None of the values in this table are measured. The formation energy and band gap of these 14 crystals that contain calcium come from PBE calculations carried out in Quantum ESPRESSO 7.5. One column is not a result of the calculations at all: the mean atomic mass is given by the formula.

\begin{tabular}{lrrrr}
\hline
crystal & structure & formation energy (eV/atom) & mean atomic mass (u) & band gap (eV) \\
\hline
Ba4CaO5 & I4/mmm & -2.53 & 67 & 2.199 \\
CaSn & Cmcm & -0.65 & 79 & 0.000 \\
Ca2MgF6 & P-3m1 & -3.76 & 24 & 6.446 \\
BaCaTi2O6 & I4mm & -3.09 & 37 & 2.144 \\
Ca2SeSO6 & Pmn2\_1 & -1.99 & 29 & 4.219 \\
SrCa3Mg8 & P3m1 & -0.11 & 34 & 0.000 \\
BaCaHf2O6 & P4/mmm & -3.30 & 63 & 3.706 \\
CaPt5 & P6/mmm & -0.53 & 169 & 0.000 \\
Ba3Ca & Cu3Au type & 0.04 & 113 & 0.000 \\
CaAu5 & F-43m & -0.42 & 171 & 0.000 \\
Ba5CaSb2N2 & I4/mmm & -0.83 & 100 & 0.000 \\
Ca3SiO & Pm-3m & -1.47 & 33 & 0.000 \\
Ca2VMnO6 & P4/mmm & -2.50 & 28 & 0.000 \\
SrCaBrCl3 & R3m & -2.37 & 52 & 4.838 \\
\hline
\end{tabular}

As a rule, the crystals with a higher formation energy have a smaller band gap, though the rule is not strict. A counterexample is Ca2SeSO6, which has a higher formation energy than BaCaTi2O6 (−1.99 eV/atom against −3.09 eV/atom) and still a band gap that is larger (4.219 eV against 2.144 eV). The highest formation energy in the table belongs to Ba3Ca, at 0.04 eV/atom, and the lowest to Ca2MgF6, at −3.76 eV/atom.